The table lists the elastic constant C33, Young's modulus and mean nearest-neighbour distance of 14 crystals of three elements, as calculated with EAM in LAMMPS.

```
crystal            C33 (GPa)  Young's modulus (GPa)  mean nearest-neighbour distance (Å)
TiTaMo (P3m1)         309.60                 185.60                                 2.77
Co3PdPt2 (P4/mmm)     247.26                 180.02                                 2.61
Co2PdPt (P4mm)        239.13                 178.08                                 2.62
Co3Ni3Pd (R3)         295.71                 163.22                                 2.50
Fe3Pd3Pt2 (P-4m2)     243.31                 162.20                                 2.63
Fe2Co3Ni3 (P4mm)      192.63                 160.72                                 2.51
Fe2Co7Pt (P3m1)       319.70                 141.73                                 2.50
Fe4CoNi3 (R3m)        284.04                 131.56                                 2.51
FeCo2Au4 (R-3m)       242.66                 121.36                                 2.67
Fe8Ni3Cu (P-3m1)      258.57                 105.83                                 2.53
Ag3Au2Pd3 (P4mm)      165.41                 103.37                                 2.79
Ti2CuAg (P3m1)        181.47                  91.45                                 2.77
TiAlCu (P3m1)         157.87                  87.95                                 2.72
TiAlAg (P3m1)         122.78                  62.75                                 2.89
```

Crystals with a higher elastic constant C33 tend to have a higher Young's modulus as well. The tendency is not followed by Fe2Co7Pt and Co3PdPt2. Although the elastic constant C33 of Fe2Co7Pt is higher (319.70 GPa against 247.26 GPa), its Young's modulus is lower than that of Co3PdPt2 (141.73 GPa against 180.02 GPa). The Young's modulus ranges from 62.75 GPa for TiAlAg to 185.60 GPa for TiTaMo. For the 3 crystals that contain silver, the mean Young's modulus amounts to 85.86 GPa. For all others it is 147.12 GPa.